Listed are 8 point defects in crystals that contain sulfur with their change in volume per atom and distance to the site's neighbours, as calculated in UPET with PET-OMat-S+D3(BJ).

```
crystal	crystal structure	defect	change in volume (%)	mean distance to neighbours (Å)
SnS2	Fd-3m	25% Al	-5.2	2.44
SnSeS	P3m1	N-doped, cell of 24 atoms	-3.9	2.19
Ga3InSe2S2	P3m1	P-doped, cell of 32 atoms	-0.9	2.33
Mo2TeSe2S	P3m1	12.5% As	-0.3	2.55
Mo4TeSeS6	P3m1	Cl-doped, cell of 36 atoms	0.3	2.51
Hf2Si2SeS	P4mm	Cl-doped, cell of 24 atoms	0.8	2.71
WMoS4	P-6m2	In-doped, −3% biaxial strain in the (0001) plane, cell of 24 atoms	1.2	2.54
GaInS2	R3m	Pb-doped, cell of 28 atoms	3.1	2.98
```

- In most pairs of crystals, the one with the larger change in volume per atom also had the larger distance to the site's neighbours.
- Against this tendency, N-doped SnSeS had a larger change in volume per atom than SnS2 with 25% Al (-3.9 % and -5.2 %) but a smaller distance to the site's neighbours (2.19 Å and 2.44 Å).
- At the top of the range in change in volume per atom stood Pb-doped GaInS2 with 3.1 %, and at the bottom SnS2 with 25% Al with -5.2 %.